Point defects in crystals that contain aluminium: gap between filled and empty levels and maximum atomic spin moment

The table lists 11 point defects in crystals that contain aluminium together with their gap between filled and empty levels and maximum atomic spin moment, calculated with HSE03 in VASP 6.6.1. The geometries on which these values rest were obtained by relaxation with PBEsol.

\begin{tabular}{lrrrr}
\hline
crystal & crystal structure & defect & gap between filled and empty levels (eV) & max. spin moment of an atom (μB) \\
\hline
InAlSb2 & P3m1 & In interstitial, cell of 37 atoms & 0.000 & 0.043 \\
ScAlCu2O4 & P2/m & Cu-on-Al antisite, cell of 32 atoms & 0.000 & 0.759 \\
AlGaO3 & R32 & 25\% Ge & 0.336 & 0.361 \\
AlAuAsBr & Cc & Si-doped, cell of 32 atoms & 0.861 & 0.192 \\
ScAl3N4 & P3m1 & Cd-doped, cell of 32 atoms & 0.000 & 0.233 \\
AlP & zinc blende & Al vacancy, cell of 31 atoms & 0.556 & 0.282 \\
AlGaCu2O4 & P-3m1 & Ga vacancy, cell of 31 atoms & 0.000 & 0.250 \\
Al2TeSe & – & 16.7\% As, sheet & 0.639 & 0.275 \\
Al2In3P5 & Imm2 & P vacancy (site 1 of 3), cell of 29 atoms & 0.246 & 0.186 \\
AlGaIn2O6 & P-6m2 & In vacancy, cell of 29 atoms & 0.061 & 0.355 \\
Al3In2As5 & Imm2 & As vacancy (next to 4 Al), cell of 29 atoms & 0.056 & 0.106 \\
\hline
\end{tabular}

No systematic dependence of the maximum atomic spin moment on the gap between filled and empty levels can be discerned among the crystals listed.